# The elastic constant C44, density and lattice parameter a of crystals with the rock-salt structure

The table below lists the elastic constant C44, density and lattice parameter a of 13 crystals with the rock-salt structure, calculated with rSCAN in GPAW 26.7.0.

```
crystal  C44 (GPa)  density (g/cm³)   a (Å)
AlN          337.1              4.1  4.0386
InN          135.6              8.5  4.6486
BaO           35.4              5.9  5.5629
BaS           19.4              4.2  6.4347
PbSe          18.5              8.1  6.1749
BaSe          16.6              4.9  6.6595
PbTe          15.7              8.0  6.5327
BaTe          12.2              5.0  7.0759
RbBr           4.1              3.3  6.9158
RbI            3.1              3.5  7.4009
TlI            2.6              6.3  7.0393
TlCl           2.5              6.1  6.4085
TlBr           2.5              6.4  6.6669
```

Along BaO 35.4 GPa, BaS 19.4 GPa, BaSe 16.6 GPa, BaTe 12.2 GPa, where only one element changes and it descends its group, the elastic constant C44 decreases at every step. In most cases, a crystal with a higher elastic constant C44 has a smaller lattice parameter a, though this should be read as a tendency rather than a strict rule. Looking closely, BaTe and TlCl do not fit the pattern. The elastic constant C44 is 12.2 GPa for BaTe and 2.5 GPa for TlCl, while the lattice parameter a is 7.0759 Å for BaTe and 6.4085 Å for TlCl, so the lattice parameter a of BaTe is larger.